Here we compare 6 crystals that contain nitrogen. For each, the table gives the density of states near the Fermi level, volume per atom and Fermi velocity. These were calculated with PBEsol+D3(BJ), using GPAW 26.7.0.

```
crystal,structure,DOS within 0.2 eV of the Fermi level (states/eV per atom),volume per atom (Å³),mean Fermi velocity (×10⁵ m/s)
ZnSnN2,P-6m2,0.2,14.13,3.01
RbN2,I4/mmm,0.6,19.97,3.62
CsN2,I4/mmm,0.6,23.81,4.02
ZnSiN2,P-6m2,0.3,11.15,5.33
SrN2,I4/mmm,0.5,14.38,5.41
BaN2,I4/mmm,0.5,17.47,5.80
```

The volume per atom and the density of states near the Fermi level tend to go together. A larger volume per atom mostly comes with a higher density of states near the Fermi level. An exception appears with ZnSnN2 and ZnSiN2. Of the two, ZnSnN2 has the larger volume per atom: 14.13 Å³ versus 11.15 Å³. Its density of states near the Fermi level, however, is lower: 0.2 states/eV per atom versus 0.3 states/eV per atom. The range of the volume per atom runs from 11.15 Å³ for ZnSiN2 to 23.81 Å³ for CsN2. The volume per atom of ZnSnN2 is 14.13 Å³, and that of SrN2 is 14.38 Å³. These are close. The density of states near the Fermi level is not: 0.2 states/eV per atom for ZnSnN2, 0.5 states/eV per atom for SrN2.